## Computed density and volume per atom, crystals of space group Amm2 that contain indium

The data set covers 15 crystals of space group Amm2 that contain indium. Their density and volume per atom are computed values, from PET-MAD-S 1.6 calculations run in UPET. Mean atomic masses are included for reference and are derived from the formulae, not from the calculations.

```
crystal,density (g/cm³),mean atomic mass (u),volume per atom (Å³)
AlIn3Sb4,5.31,107.3,33.5
GaIn3Sb3P,5.43,101.3,31.0
AlIn3SbAs3,5.21,89.7,28.6
AlIn3As4,5.17,83.9,26.9
GaIn3As3P,5.28,83.7,26.3
In4AsP3,4.93,78.4,26.4
Ca2InAg,4.41,75.7,28.5
Al3In3Sb2AsP3,4.47,69.7,25.9
MgIn,5.06,69.6,22.8
VInPb2O6,7.85,67.6,14.3
GaIn3P4,4.59,67.3,24.3
AlIn3P4,4.22,61.9,24.3
Mg3ZnIn2,4.80,61.3,21.2
AlIn3P2N2,5.11,57.7,18.7
Sc3Al2InN6,4.32,32.3,12.4
```

The largest volume per atom in the table belongs to AlIn3Sb4 (33.5 Å³), and the smallest to Sc3Al2InN6 (12.4 Å³). Sorting the table by mean atomic mass shows that the volume per atom is mostly larger where the mean atomic mass is higher, though not in every case. The trend does not hold for GaIn3As3P and Ca2InAg. Although GaIn3As3P has the higher mean atomic mass of the two (83.7 u versus 75.7 u), its volume per atom of 26.3 Å³ is smaller than that of Ca2InAg (28.5 Å³). The 4 crystals that contain antimony have a mean volume per atom of 29.8 Å³. For the remaining entries the mean is 22.4 Å³. For VInPb2O6 and GaIn3P4, the mean atomic mass is much the same, 67.6 u as against 67.3 u. The volume per atom is not: 14.3 Å³ for VInPb2O6 and 24.3 Å³ for GaIn3P4. The entries AlIn3P4 24.3 Å³, AlIn3As4 26.9 Å³, AlIn3Sb4 33.5 Å³ differ in a single element, taken from successive rows of one group. Going down the group, the volume per atom increases each time.